Calculations with PBEsol, carried out in VASP 6.6.1, yielded the mean nearest-neighbour distance and density of states near the Fermi level of the 8 films with (001) faces shown in the table.

```
crystal        crystal structure                    film  mean nearest-neighbour distance (Å)  DOS within 0.2 eV of the Fermi level (states/eV per atom)
CoB(001)                    Pnma                   5.8 Å                                1.884                                                        0.9
Ti2C(001)                  Fd-3m                   6.4 Å                                2.062                                                        0.8
NbCrC2(001)                    –  9 Å, Cr at the surface                                2.041                                                        0.6
TiIrSi2(001)              P2_1/m                  12.0 Å                                2.406                                                        0.6
CoNiSiGe(001)             P2_1/m                   5.8 Å                                2.279                                                        0.6
Al9Rh2(001)                    –  9 Å, Al at the surface                                2.472                                                        0.4
TaSi2(001)                I4/mmm                  12.2 Å                                2.577                                                        0.3
Zr2TaC2N(001)             I4/mmm                  20.5 Å                                2.197                                                        0.3
```

As a rule, crystals whose density of states near the Fermi level is higher have a smaller mean nearest-neighbour distance. The tendency is not followed by TiIrSi2(001) and Zr2TaC2N(001). Although the density of states near the Fermi level of TiIrSi2(001) is higher (0.6 states/eV per atom against 0.3 states/eV per atom), its mean nearest-neighbour distance is larger than that of Zr2TaC2N(001) (2.406 Å against 2.197 Å).